We ran r2SCAN+rVV10 calculations in the unnamed code for 9 crystals that contain oxygen. The table shows the resulting effective electron mass and minimum direct gap. We did not relax the structures with the same method. The relaxation was done before, with r2SCAN.

```
crystal    structure  electron mass (mₑ)  minimum direct gap (eV)
Al2GeO4F2       Pnma                0.45                      5.2
LaMnBiO       P4/nmm                2.20                      0.9
LaMnAsO       P4/nmm                8.41                      1.2
LaMnSbO       P4/nmm                3.10                      1.0
Sr2NiTeO6       C2/m                1.33                      1.6
Y4PIO4          C2/m                1.69                      1.1
Si3Sn9O16       C222                0.49                      1.5
TaVMoO8           Cm                1.24                      1.9
LaMnPO        P4/nmm                3.35                      1.2
```

Of all crystals in the table, LaMnAsO has the largest effective electron mass (8.41 mₑ). Al2GeO4F2 has the smallest effective electron mass (0.45 mₑ). As a rule, a larger minimum direct gap comes with a smaller effective electron mass. There may be exceptions. The trend is not strict. For LaMnAsO the minimum direct gap is 1.2 eV, for LaMnBiO it is 0.9 eV. So LaMnAsO has the larger minimum direct gap. But the effective electron mass of LaMnAsO (8.41 mₑ) is larger than that of LaMnBiO (2.20 mₑ). Going down a group gives this series: LaMnPO 3.35 mₑ, LaMnAsO 8.41 mₑ, LaMnSbO 3.10 mₑ, LaMnBiO 2.20 mₑ. The effective electron mass shows no steady rise or fall.